**Work function, density of states near the Fermi level, surface energy and mean nearest-neighbour distance in a set of films with (111) faces**

The table below lists the work function, density of states near the Fermi level, surface energy and mean nearest-neighbour distance of 8 films with (111) faces, all calculated with PBE in GPAW 26.7.0.

| crystal | crystal structure | film | work function (eV) | DOS within 0.2 eV of the Fermi level (states/eV per atom) | surface energy (J/m²) | mean nearest-neighbour distance (Å) |
|---|---|---|---|---|---|---|
| Fe(111) | bcc | 9.8 Å | 3.9 | 1.16 | 2.775 | 2.4059 |
| Ni(111) | fcc | 12.2 Å | 5.1 | 1.75 | 1.930 | 2.4724 |
| Ta(111) | bcc | 3.8 Å | 4.0 | 1.08 | 2.635 | 2.5713 |
| NbZn3(111) | Cu3Au type | 4.5 Å | 4.2 | 0.89 | 1.481 | 2.5875 |
| ScPt3(111) | Cu3Au type | 9.2 Å | 4.8 | 0.96 | 1.768 | 2.7835 |
| LiCd(111) | Fd-3m | 15.5 Å | 3.1 | 0.36 | 0.613 | 2.8418 |
| Ti(111) | fcc | 19.0 Å | 4.5 | 1.83 | 1.839 | 2.8426 |
| LuGa3(111) | Cu3Au type | 9.8 Å | 4.1 | 0.44 | 0.925 | 2.9149 |

The density of states near the Fermi level and the surface energy mostly rise together here. Not every pair fits. Ti(111) has a density of states near the Fermi level of 1.83 states/eV per atom and Fe(111) one of 1.16 states/eV per atom, so the density of states near the Fermi level of Ti(111) is higher, but the surface energy of Ti(111) is lower: 1.839 J/m², compared with 2.775 J/m² for Fe(111). The highest density of states near the Fermi level belongs to Ti(111) (1.83 states/eV per atom). The lowest density of states near the Fermi level belongs to LiCd(111) (0.36 states/eV per atom).